For 8 crystals that contain bromine we calculated the minimum direct gaps with BLYP, using VASP. The results are collected in the table below. Keep in mind that the geometries come from an earlier relaxation with PBEsol. Do not count the mean atomic mass among the computed results. It is fixed by the formula.

```
crystal            mean atomic mass (u)  minimum direct gap (eV)
K2TlSbBr6 (Fm-3m)                 88.38                      0.8
Cs2Ag4IBrCl4 (Pm)                 87.16                      2.2
K2GaTlBr6 (Fm-3m)                 83.17                      1.9
K2ScTlBr6 (Fm-3m)                 80.70                      2.7
K2AlTlBr6 (Fm-3m)                 78.90                      3.1
K5BrCl4 (R-3m)                    41.72                      4.7
Na5BrCl4 (R-3m)                   33.67                      4.3
Li5BrCl4 (R-3m)                   25.64                      5.4
```

The minimum direct gap spans a range from 0.8 eV for K2TlSbBr6 up to 5.4 eV for Li5BrCl4. Sorting by minimum direct gap and by mean atomic mass gives broadly opposite orders, since crystals with a larger minimum direct gap tend to have a lower mean atomic mass. When Cs2Ag4IBrCl4 and K2GaTlBr6 are compared, the tendency is reversed: Cs2Ag4IBrCl4 has the larger minimum direct gap, 2.2 eV against 1.9 eV, yet its mean atomic mass is higher, 87.16 u against 83.17 u.